# Fermi velocity and density of states near the Fermi level of crystals that contain copper

Below are the Fermi velocity and density of states near the Fermi level for 7 crystals that contain copper, calculated with r2SCAN as implemented in VASP. These calculations start from structures that had already been relaxed with LDA. The mean atomic mass is included for reference and follows from the formula, not from any calculation.

```
crystal   structure  mean Fermi velocity (×10⁵ m/s)  DOS within 0.2 eV of the Fermi level (states/eV per atom)  mean atomic mass (u)
CuPt           R-3m                             7.1                                                        0.5                 129.3
NiCuRh2          Cm                             2.2                                                        1.3                  82.0
InCoCuPd      F-43m                             7.4                                                        0.5                  85.9
InCoCuAu      F-43m                             7.1                                                        0.4                 108.6
MnCu2         P-3m1                             3.6                                                        1.0                  60.7
Cu2IN         I-4m2                             3.5                                                        0.6                  67.0
TiCu         P4/nmm                             4.1                                                        0.5                  55.7
```

The Fermi velocity is highest for InCoCuPd, at 7.4 ×10⁵ m/s, and lowest for NiCuRh2, at 2.2 ×10⁵ m/s. There is a general tendency for the Fermi velocity to be lower where the density of states near the Fermi level is higher, with some exceptions. One pair that goes against the trend is InCoCuPd and InCoCuAu. The density of states near the Fermi level is 0.5 states/eV per atom for InCoCuPd and 0.4 states/eV per atom for InCoCuAu, while the Fermi velocity is 7.4 ×10⁵ m/s and 7.1 ×10⁵ m/s, so the Fermi velocity of InCoCuPd is higher despite its higher density of states near the Fermi level.